Comparison of crystals that contain iron by density, net spin moment per atom and mean nearest-neighbour distance

We calculated the density, net spin moment per atom and mean nearest-neighbour distance for 14 crystals that contain iron using PBEsol in VASP, and the results are gathered in the table.

| crystal | structure | density (g/cm³) | net moment per atom (μB) | mean nearest-neighbour distance (Å) |
|---|---|---|---|---|
| NaFeSe2 | P4_12_12 | 4.121 | 0.00 | 2.46 |
| Ca4TaFeO8 | Cmmm | 5.120 | 0.07 | 2.00 |
| FeSi | P6/mmm | 5.522 | 0.54 | 2.36 |
| MnAl2Fe | P4/mmm | 5.682 | 0.62 | 2.47 |
| LaZnFeO4 | R3m | 5.725 | 0.57 | 1.95 |
| InFe3O6 | R3 | 6.017 | 0.50 | 1.94 |
| Fe4PbAs | P4mm | 9.504 | 1.53 | 2.46 |
| MnFeCo2Ni2Pd2 | Pmmm | 9.758 | 1.39 | 2.54 |
| MnFeCo3Pd3 | R-3m | 10.008 | 1.54 | 2.61 |
| CeFeRu | Imma | 10.214 | 0.52 | 2.61 |
| Fe3Co2Pt | P-3m1 | 11.197 | 2.02 | 2.43 |
| Fe2Co3Pt | P-3m1 | 11.531 | 1.75 | 2.41 |
| Fe2Ni3PdPt2 | Pmm2 | 13.016 | 1.16 | 2.56 |
| Fe2Co3Pt3 | R-3m | 14.335 | 1.51 | 2.43 |

The highest density in the table belongs to Fe2Co3Pt3, at 14.335 g/cm³. At the other end, NaFeSe2 has the lowest density, at 4.121 g/cm³. The net spin moment per atom mostly follows the density. Crystals whose density is higher generally show a larger net spin moment per atom.

Fe2Ni3PdPt2 runs against this trend. Its density is higher than that of MnFeCo3Pd3 (13.016 g/cm³ against 10.008 g/cm³), yet its net spin moment per atom is smaller (1.16 μB against 1.54 μB). The same kind of exception appears for CeFeRu and MnAl2Fe. The density of CeFeRu is higher (10.214 g/cm³ against 5.682 g/cm³ for MnAl2Fe), and still its net spin moment per atom is smaller, with 0.52 μB compared with 0.62 μB. If you separate out the 4 crystals that contain platinum, their mean density comes to 12.520 g/cm³. The remaining crystals have a mean of 7.167 g/cm³.